## Crystals that contain cobalt and their volume per atom and net spin moment per atom

The table below lists the volume per atom and net spin moment per atom of 8 crystals that contain cobalt. All values were calculated with PBE in VASP.

```
crystal        structure  volume per atom (Å³)  net moment per atom (μB)
Fe2CoNi             Pmm2                  11.4                     1.852
Mn2FeCo2Ni2Cu       P4mm                  11.7                     1.644
CoGe           CsCl type                  12.6                     0.423
Al8Fe3Co2          I-43m                  13.1                     0.439
HfCo6Ge6          P6/mmm                  13.2                     0.000
CoAsP               Pbca                  14.3                     0.000
ZrCoGe              Pnma                  15.6                     0.000
Zr9In14CoNi6       Fm-3m                  20.0                     0.003
```

The volume per atom ranges from 11.4 Å³ for Fe2CoNi to 20.0 Å³ for Zr9In14CoNi6. A larger volume per atom usually goes together with a smaller net spin moment per atom in this table. The tendency does not hold for Zr9In14CoNi6 and HfCo6Ge6: Zr9In14CoNi6 has the larger volume per atom, 20.0 Å³ against 13.2 Å³, but a larger net spin moment per atom, 0.003 μB against 0.000 μB. Among the 3 entries that contain iron, the mean volume per atom is 12.1 Å³. Among the other entries, it is 15.1 Å³.